This table gives calculated density and lattice parameter a for 7 crystals of space group I4/mmm that contain germanium. The method is LDA, and the program is Quantum ESPRESSO. The mean atomic mass in the table follows from the formula alone and needs no calculation.

```
crystal       density (g/cm³)  a (Å)  mean atomic mass (u)
CaNi2Ge2                  6.5   3.98                 60.54
Li2GeN2                   2.8   3.64                 22.90
WGe2                     12.5   3.28                109.70
YRu2Ge2                   8.6   4.17                 87.26
CaRh2Ge2                  7.6   4.08                 78.23
TiGe3                     6.9   3.77                 66.44
La2Ag2Ge3O10              7.3   3.63                 51.26
```

YRu2Ge2 has the largest lattice parameter a in the table, 4.17 Å, and WGe2 has the smallest, at 3.28 Å. For these crystals, the mean atomic mass and the lattice parameter a appear unrelated.